**Calculated mean nearest-neighbour distance, formation energy and density of crystals of space group Cmmm**

The following table summarizes the mean nearest-neighbour distance, formation energy and density calculated for 8 crystals of space group Cmmm, where every calculation used PET-OMAD-S in UPET 0.3.1.

| crystal | mean nearest-neighbour distance (Å) | formation energy (eV/atom) | density (g/cm³) |
|---|---|---|---|
| AlTl | 3.0822 | 0.302 | 8.2 |
| NbAg | 2.7034 | 0.218 | 9.9 |
| TlAsI4 | 2.9255 | -0.400 | 5.3 |
| Ti4Si3Ge | 2.6096 | -0.597 | 5.0 |
| HfWS4 | 2.4014 | -0.905 | 6.8 |
| SrCaPd4P4 | 2.4910 | -0.908 | 6.7 |
| ZrHfS4 | 2.4998 | -1.490 | 4.9 |
| Cs2Pb2BrCl5 | 2.9859 | -1.517 | 4.3 |

Across the table, the formation energy generally follows the density: where the density is higher, the formation energy is usually higher too. For HfWS4 and TlAsI4 the tendency does not hold. With 6.8 g/cm³, the density of HfWS4 is higher than the 5.3 g/cm³ of TlAsI4, yet its formation energy, -0.905 eV/atom, is lower than -0.400 eV/atom.